### Calculated Poisson's ratio and minimum optical phonon frequency for crystals of space group C2/m

Calculated data: Poisson's ratio and minimum optical phonon frequency of 11 crystals of space group C2/m. Method: PET-OMat-S. Program: UPET.

| crystal | Poisson's ratio | min. optical phonon at Γ (cm⁻¹) |
|---|---|---|
| Sc4AlInN6 | 0.2395 | 124.35 |
| Sc5Al2N7 | 0.2177 | 115.30 |
| ZrTi2CrC4 | 0.2357 | 108.77 |
| Fe5CoNi4 | 0.3059 | 99.72 |
| Co3AuSn4 | 0.3483 | 63.82 |
| Ta4WMo3N8 | 0.2475 | 59.13 |
| Fe3CoPt4 | 0.2953 | 55.63 |
| TiV2WO8 | 0.2990 | 38.75 |
| Pb7TeSe6 | 0.2808 | 18.87 |
| Nb3V2N5 | 0.4045 | -96.69 |
| Li2IrO3 | 0.3072 | -150.83 |

Sc4AlInN6 has the highest minimum optical phonon frequency in the table, 124.35 cm⁻¹. Li2IrO3 has the lowest minimum optical phonon frequency, -150.83 cm⁻¹. Poisson's ratio and minimum optical phonon frequency tend to move in opposite directions. Where the Poisson's ratio is higher, the minimum optical phonon frequency is mostly lower. An example that breaks the trend is Co3AuSn4, whose Poisson's ratio of 0.3483 is higher than the 0.2808 of Pb7TeSe6, but whose minimum optical phonon frequency of 63.82 cm⁻¹ is higher than the 18.87 cm⁻¹ of Pb7TeSe6. Fe5CoNi4 and Ta4WMo3N8 also break the trend. Fe5CoNi4 has the higher Poisson's ratio (0.3059 against 0.2475), but its minimum optical phonon frequency of 99.72 cm⁻¹ is higher than the 59.13 cm⁻¹ of Ta4WMo3N8. The Poisson's ratio is almost equal for Fe5CoNi4 (0.3059) and Li2IrO3 (0.3072). The minimum optical phonon frequency is not: 99.72 cm⁻¹ against -150.83 cm⁻¹.

The phonon frequencies are listed below. A negative entry marks an imaginary frequency, which shows that this form of the structure is not stable.